9 crystals that contain iron with their mean nearest-neighbour distance, elastic constant C12, elastic constant C11 and formation energy, calculated with PET-OMat-S in UPET.

| crystal | structure | mean nearest-neighbour distance (Å) | C12 (GPa) | C11 (GPa) | formation energy (eV/atom) |
|---|---|---|---|---|---|
| Fe5Pd3Rh2 | P4/mmm | 2.6479 | 35.4 | 242.8 | -0.04 |
| Fe9Co5Ni2 | P4/mmm | 2.4577 | 146.1 | 202.1 | -0.02 |
| Fe2CoPd | R-3m | 2.5287 | 121.4 | 228.4 | 0.06 |
| Fe4P | P-43m | 2.1075 | 130.5 | 17.7 | 0.52 |
| FeCu2 | fluorite | 2.4091 | 104.9 | 98.7 | 0.64 |
| HfFe3 | R-3m | 2.5257 | 56.3 | 69.3 | -0.02 |
| FePt3 | Cu3Au type | 2.7624 | 169.1 | 275.8 | -0.21 |
| FeNi5Pt2 | P4/mmm | 2.5715 | 24.2 | 287.8 | -0.12 |
| MnFeCo6 | Fm-3m | 2.4984 | 79.8 | 158.0 | 0.04 |

Where mean nearest-neighbour distance is larger, formation energy is mostly lower. For Fe2CoPd the mean nearest-neighbour distance is larger than for Fe9Co5Ni2 (2.5287 Å, 2.4577 Å), but the formation energy is higher (0.06 eV/atom, -0.02 eV/atom).